**A table of density of states near the Fermi level and mean nearest-neighbour distance for crystals of two elements**

Using AM05 in SIESTA 5.4.2, we calculated the density of states near the Fermi level and mean nearest-neighbour distance of 13 crystals of two elements, and the results are listed below. Unlike the other columns, the mean atomic mass comes straight from the formula rather than from the calculations.

```
crystal    structure  DOS within 0.2 eV of the Fermi level (states/eV per atom)  mean atomic mass (u)  mean nearest-neighbour distance (Å)
NiSi            Pnma                                                        0.2                  43.4                                2.273
AlPd            Pnma                                                        0.3                  66.7                                2.572
TaP4          P4/mmm                                                        0.4                  61.0                                2.301
Si2Ge           Fddd                                                        0.4                  42.9                                2.611
AgBi2           R-3m                                                        0.5                 175.3                                3.048
Nb2Se5        I4/mmm                                                        0.5                  83.0                                2.438
NiCu3     Cu3Au type                                                        0.5                  62.3                                2.491
SrHg       CsCl type                                                        0.6                 144.1                                3.352
NbMo       CsCl type                                                        0.6                  94.4                                2.768
ZrCo2    cubic Laves                                                        1.2                  69.7                                2.545
Hf4Ta3          Imm2                                                        1.3                 179.5                                2.855
La2Bi         I4/mmm                                                        1.3                 162.3                                3.349
PdPt3           Cmmm                                                        1.8                 172.9                                2.747
```

A higher mean atomic mass mostly comes with a higher density of states near the Fermi level in this table, though not in every case. Counterexample: AgBi2, mean atomic mass 175.3 u, density of states near the Fermi level 0.5 states/eV per atom, against ZrCo2, mean atomic mass 69.7 u, density of states near the Fermi level 1.2 states/eV per atom. The mean atomic mass is higher for AgBi2, the density of states near the Fermi level lower. The table spans density of states near the Fermi level values from 0.2 states/eV per atom for NiSi up to 1.8 states/eV per atom for PdPt3. Despite nearly matching mean atomic mass (175.3 u for AgBi2, 172.9 u for PdPt3), the two differ clearly in density of states near the Fermi level, with 0.5 states/eV per atom and 1.8 states/eV per atom.